Crystals of space group Imm2 that contain nitrogen: Young's modulus, mean nearest-neighbour distance and density

Here we compare 10 crystals of space group Imm2 that contain nitrogen. For each one the table gives the Young's modulus, mean nearest-neighbour distance and density. The values come from PET-MAD-S 1.6 calculations in UPET.

| crystal | Young's modulus (GPa) | mean nearest-neighbour distance (Å) | density (g/cm³) |
|---|---|---|---|
| ZrHf4CN4 | 353.9 | 2.2545 | 12.15 |
| YSc2In2N5 | 285.3 | 2.2876 | 6.34 |
| Ta2NbN3 | 512.7 | 2.2117 | 12.75 |
| Al3AsPN | 150.4 | 2.1866 | 3.24 |
| Ga3AsPN | 144.8 | 2.2119 | 5.16 |
| Zr2Hf2NbC3N2 | 390.3 | 2.2767 | 9.53 |
| Ga3As2N | 133.0 | 2.1354 | 5.64 |
| In3AsPN | 88.2 | 2.4030 | 5.68 |
| Al2Ga3Sb3N2 | 93.8 | 2.1644 | 5.38 |
| Zr3HfTiN5 | 334.9 | 2.2301 | 8.17 |

The Young's modulus of Ta2NbN3 is 512.7 GPa. This is the highest value here. The lowest value belongs to In3AsPN, at 88.2 GPa. As a rule, a higher density comes with a higher Young's modulus. The rule is a tendency, not a law.

An exception is In3AsPN against Al3AsPN: In3AsPN has the higher density of the two (5.68 g/cm³ against 3.24 g/cm³), yet its Young's modulus of 88.2 GPa is lower than that of Al3AsPN (150.4 GPa). The 4 crystals that contain arsenic have a mean Young's modulus of 129.1 GPa. The others have a mean of 328.5 GPa.